Calculated electron affinity and ionisation energy of films with (110) faces

The table lists the electron affinity and ionisation energy of 7 films with (110) faces. All values were calculated with HSE06@PBE in GPAW. The crystal structures were relaxed beforehand with PBE.

```
crystal        crystal structure              film  electron affinity (eV)  ionisation energy (eV)
Mg2As2O7(110)               C2/m            15.5 Å                   4.010                     9.0
Si(110)                  diamond  15.5 Å, H-capped                   3.485                     5.0
MgSnP2(110)                I-42d             8.4 Å                   4.101                     5.9
GaAs(110)            zinc blende             8.2 Å                   3.607                     5.3
SiO2(110)                 rutile            15.0 Å                   3.474                     9.3
Li2Te(110)          antifluorite            11.5 Å                   2.249                     5.6
SiS2(110)                  I-42d             6.0 Å                   4.154                     7.5
```

In this table the electron affinity and the ionisation energy show no clear relation. The highest ionisation energy in the table belongs to SiO2(110), at 9.3 eV. The lowest belongs to Si(110), at 5.0 eV. A similar electron affinity does not mean a similar ionisation energy. Si(110) and SiO2(110) show this. Their electron affinities are 3.485 eV and 3.474 eV, their ionisation energies 5.0 eV and 9.3 eV.